The table holds calculated maximum shift of a host atom and outward shift of the neighbours of 14 point defects in crystals that contain antimony. Method: r2SCAN. Program: VASP 6.6.1.

| crystal | crystal structure | defect | max. shift of a host atom (Å) | mean outward shift of neighbours (Å) |
|---|---|---|---|---|
| GaIn3Sb3P | Amm2 | In-on-Ga antisite, cell of 32 atoms | 0.145 | 0.1 |
| SrHfSb2Te2 | P4mm | Hf-on-Sb antisite, cell of 24 atoms | 0.555 | 0.0 |
| B12BiSb2As3P6 | Pm | B vacancy (site 4 of 9), cell of 23 atoms | 0.376 | 0.0 |
| Hf2AlPt2Sb | I-42d | Hf-on-Pt antisite, cell of 24 atoms | 0.492 | 0.1 |
| Ga3In2Sb2P3 | R3m | P-on-Sb antisite (next to 3 Ga and 1 In), cell of 30 atoms | 0.273 | −0.2 |
| GaIn2Sb3 | P3m1 | In vacancy (site 2 of 2), cell of 23 atoms | 0.387 | −0.3 |
| CaCuSb | P6_3/mmc | Ca vacancy, cell of 23 atoms | 0.100 | 0.0 |
| Ga2In2SbAs3 | Pm | Ga-on-As antisite (site 3 of 3), cell of 32 atoms | 0.075 | −0.1 |
| Ga5Sb2As3 | R3m | As vacancy (site 2 of 3), cell of 29 atoms | 0.405 | −0.3 |
| AlGa4InSb6 | P3m1 | Sb vacancy (site 1 of 6), cell of 35 atoms | 0.833 | −0.1 |
| AlInSbP | Pmm2 | Al-on-In antisite, cell of 32 atoms | 0.143 | −0.1 |
| Al3GaSbN3 | – | Al vacancy (site 3 of 3), sheet, cell of 31 atoms | 0.610 | 0.2 |
| Al2GaSb3 | P3m1 | Sb-on-Ga antisite, cell of 24 atoms | 0.321 | 0.3 |
| AlGa2Sb2As | P3m1 | Al-on-As antisite, cell of 24 atoms | 0.074 | 0.0 |

In this table, the outward shift of the neighbours does not follow the maximum shift of a host atom in any clear way. The Sb vacancy in AlGa4InSb6 has the largest maximum shift of a host atom in the table, 0.833 Å. The smallest maximum shift of a host atom belongs to the Al-on-As antisite in AlGa2Sb2As, with 0.074 Å.